# Transverse speed of sound, elastic constant C12 and maximum zone-centre phonon frequency without LO shift for a set of crystals of three elements

Calculations with r2SCAN, carried out in the unnamed plane-wave code, give the transverse speed of sound, elastic constant C12 and maximum zone-centre phonon frequency without LO shift of the 10 crystals of three elements listed below.

| crystal | structure | transverse speed of sound (km/s) | C12 (GPa) | max. phonon at Γ, no LO shift (cm⁻¹) |
|---|---|---|---|---|
| Ti4CN3 | P4/mmm | 6.275 | 179.76 | 632.60 |
| NbAlC2 | P-6m2 | 4.893 | 93.60 | 597.83 |
| Sc2ZnO4 | spinel | 4.274 | 123.59 | 633.56 |
| Ta2WN3 | P-62m | 3.208 | 266.16 | 666.25 |
| TiWGe2 | P4mm | 3.005 | 102.71 | 343.35 |
| BaAlGe | P-6m2 | 2.860 | 27.47 | 341.93 |
| CdCO3 | R-3c | 2.694 | 100.32 | 1403.77 |
| Hf2AlCu | P4/mmm | 2.199 | 93.02 | 293.52 |
| In4Se3S3 | R32 | 2.036 | 67.77 | 288.94 |
| CdPbAs2 | I-42d | 1.794 | 40.53 | 199.04 |

At one end of the range lies Ti4CN3, with a transverse speed of sound of 6.275 km/s. At the other lies CdPbAs2, with 1.794 km/s. Where the elastic constant C12 is higher, the transverse speed of sound is mostly higher too. An exception to the tendency is found in Ta2WN3 and NbAlC2, where the elastic constant C12 is higher for Ta2WN3 (266.16 GPa versus 93.60 GPa) while the transverse speed of sound of Ta2WN3 is lower (3.208 km/s versus 4.893 km/s). The 3 crystals that contain carbon have a mean transverse speed of sound of 4.621 km/s, the others one of 2.768 km/s. For NbAlC2, the elastic constant C12 is 93.60 GPa and the transverse speed of sound is 4.893 km/s. For Hf2AlCu, the elastic constant C12 is nearly the same at 93.02 GPa, while the transverse speed of sound is clearly different at 2.199 km/s.